The table below collects the density and band gap for 9 crystals that contain oxygen, computed with TM in VASP 6.6.1. Unlike the other columns, the mean atomic mass follows from the formula alone.

```
crystal                    density (g/cm³)  band gap (eV)  mean atomic mass (u)
SnO2 (fluorite)                      7.531           0.18                    50
VPb2O4 (I4/mmm)                      9.254           0.00                    76
LiO (rock salt)                      2.380           0.00                    11
Ba2ScTiO6 (Fm-3m)                    5.621           0.00                    46
SrTiO3 (cubic perovskite)            5.047           1.95                    37
Ba2ScTaO6 (Fm-3m)                    7.058           3.19                    60
VZnO3 (Cmcm)                         3.849           1.39                    33
LuAl2GaO6 (P4/mmm)                   6.740           0.00                    39
TeO2 (P4_12_12)                      6.159           3.02                    53
```

There is no obvious connection in this table between the band gap of a crystal and its mean atomic mass.